For 13 point defects in crystals that contain silver, the defect formation energy, density of states near the Fermi level, outward shift of the neighbours and maximum shift of a host atom were calculated with r2SCAN, using VASP, and the results are collected in the following table.

| crystal | crystal structure | defect | defect formation energy (eV) | DOS within 0.4 eV of the Fermi level (states/eV per atom) | mean outward shift of neighbours (Å) | max. shift of a host atom (Å) |
|---|---|---|---|---|---|---|
| YAg | CsCl type | Y vacancy, cell of 31 atoms | 1.5 | 0.70 | 0.15 | 0.169 |
| Li2InAg | F-43m | Ag vacancy, cell of 31 atoms | 1.2 | 0.32 | −0.06 | 0.092 |
| Ta2Cu3Ag | P3m1 | Ag-on-Ta antisite (next to 6 Cu and 6 Ta), cell of 24 atoms | 0.6 | 0.53 | 0.00 | 0.078 |
| Ag2AuSn | P4/mmm | Au vacancy, cell of 31 atoms | 0.6 | 0.31 | −0.03 | 0.036 |
| MgZnAg6 | P4/mmm | Zn-on-Mg antisite, cell of 32 atoms | 0.5 | 0.27 | −0.03 | 0.045 |
| AlAg | Pm | Ag vacancy (site 4 of 4), cell of 31 atoms | 0.5 | 0.30 | −0.05 | 0.116 |
| AgInTe2 | R-3m | Te-on-Ag antisite, cell of 28 atoms | 0.5 | 0.37 | 0.07 | 0.111 |
| Li3Ag | Fm-3m | Ag-on-Li antisite (next to 8 Li), cell of 32 atoms | 0.3 | 0.34 | −0.05 | 0.053 |
| Ta2Al5Ag | P4/mmm | Ta-on-Al antisite (next to 8 Al and 4 Ta), cell of 32 atoms | 0.2 | 0.47 | 0.02 | 0.075 |
| MgCdAg2 | Heusler | Cd-on-Ag antisite, cell of 32 atoms | 0.2 | 0.26 | 0.05 | 0.066 |
| SrAg4SbAs | R3m | As-on-Sb antisite, cell of 28 atoms | −0.2 | 0.11 | −0.19 | 0.281 |
| Mg14AgSb | P-6m2 | Sb-on-Mg antisite (next to 2 Ag and 10 Mg), cell of 32 atoms | −0.4 | 0.36 | 0.01 | 0.125 |
| Ti2Ag2SiGe | Pmn2_1 | Ti-on-Ag antisite (next to 2 Ag, 3 Ge, 1 Si and 6 Ti), cell of 24 atoms | −1.3 | 0.67 | −0.03 | 0.091 |

The defect formation energy and the density of states near the Fermi level appear to vary independently of each other in this set. Of the crystals listed, the Y vacancy in YAg has the highest defect formation energy (1.5 eV), while the Ti-on-Ag antisite in Ti2Ag2SiGe has the lowest defect formation energy (−1.3 eV).